Elastic constant C44, Poisson's ratio, mean nearest-neighbour distance and Young's modulus of crystals that contain titanium

Below are 8 crystals that contain titanium. The columns give their elastic constant C44, Poisson's ratio, mean nearest-neighbour distance and Young's modulus. These values come from PBEsol calculations in VASP.

| crystal | C44 (GPa) | Poisson's ratio | mean nearest-neighbour distance (Å) | Young's modulus (GPa) |
|---|---|---|---|---|
| SrCaTi2O6 (P4/mmm) | 102.2 | 0.25 | 2.0942 | 281 |
| TiAlCo2 (P4/mmm) | 112.0 | 0.29 | 2.4942 | 243 |
| HfTiPb2O6 (Fm-3m) | 58.5 | 0.32 | 2.1409 | 200 |
| TiNiRuSi2 (I-4m2) | 61.3 | 0.33 | 2.3980 | 200 |
| TiPd7 (Fm-3m) | 106.5 | 0.34 | 2.7385 | 196 |
| TiGa (P4/mmm) | 116.9 | 0.26 | 2.7719 | 189 |
| ZrTiSi (P4/nmm) | 88.3 | 0.29 | 2.6891 | 175 |
| HfTiGe (P4/nmm) | 52.3 | 0.34 | 2.6310 | 118 |

SrCaTi2O6 has the highest Young's modulus in the table, at 281 GPa. HfTiGe has the lowest, at 118 GPa. Crystals with a larger mean nearest-neighbour distance mostly have a lower Young's modulus. This is a tendency, not a strict rule. An exception: TiPd7 has a mean nearest-neighbour distance of 2.7385 Å, above the 2.6310 Å of HfTiGe. Its Young's modulus, 196 GPa, is higher than the 118 GPa of HfTiGe.

Some of these crystals exist only on paper. Whether all of them can be made is not shown by such calculations.